For 13 crystals that contain lead I calculated the density of states near the Fermi level and density with WC, running the calculations in GPAW. The results are in the table that follows.

```
crystal   structure  DOS within 0.2 eV of the Fermi level (states/eV per atom)  density (g/cm³)
Si3Pb           R3m                                                       0.12              5.0
GeSn2Pb        P3m1                                                       0.21              6.5
Ge3Pb         P-4m2                                                       0.12              6.5
GeSnPb2       P-4m2                                                       0.20              7.3
IrPbAsP        P3m1                                                       0.48              8.8
Sc2Pd2Pb     P4/mbm                                                       0.58              8.9
CaPbBi2      P4/mmm                                                       0.59              9.3
BaPbBi2      P4/mmm                                                       0.67              9.7
LaRhPb3        I4mm                                                       0.38             10.6
Lu2Pd2Pb     P4/mbm                                                       0.54             12.2
NbPb2        P6_222                                                       0.60             12.5
CoPb      CsCl type                                                       0.76             12.9
AuPb      NiAs type                                                       0.33             13.5
```

Crystals with a higher density mostly have a higher density of states near the Fermi level as well. Compare AuPb with CaPbBi2. Although AuPb has the higher density, 13.5 g/cm³ against 9.3 g/cm³, its density of states near the Fermi level of 0.33 states/eV per atom is lower than that of CaPbBi2, 0.59 states/eV per atom.

The mean density is 6.8 g/cm³ for the 3 crystals that contain germanium and 10.3 g/cm³ for all other crystals here. The highest density in the table belongs to AuPb, at 13.5 g/cm³, and the lowest to Si3Pb, at 5.0 g/cm³.